Calculated Young's modulus and bulk modulus of crystals that contain phosphorus

This page gives calculated Young's modulus and bulk modulus for 10 crystals that contain phosphorus. The calculations were done in UPET at the PET-OMat-S level.

```
crystal       structure  Young's modulus (GPa)  bulk modulus (GPa)
Nb6P5C             P2/m                 180.47                 169
Ga6Sb3AsP2         P31m                  78.70                  54
FeCoP             P-62m                 268.35                 214
Al7As6P            Imm2                 102.01                  69
AlGa4InP6            Cm                 110.77                  72
Al3SbAsP         C222_1                  90.40                  64
Al2GaIn5P8         Amm2                  91.58                  66
Zr2Co2SbP           R3m                 204.43                 145
AlGaPN       I2_12_12_1                 170.79                 115
Al2Ga3In3P8        P3m1                  98.55                  69
```

There is a rough trend that the Young's modulus is higher where the bulk modulus is higher. Nb6P5C and Zr2Co2SbP go the other way. Although the bulk modulus of Nb6P5C (169 GPa) is higher than that of Zr2Co2SbP (145 GPa), the Young's modulus of Nb6P5C (180.47 GPa) is lower than that of Zr2Co2SbP (204.43 GPa). The highest bulk modulus in the table belongs to FeCoP (214 GPa), the lowest bulk modulus to Ga6Sb3AsP2 (54 GPa).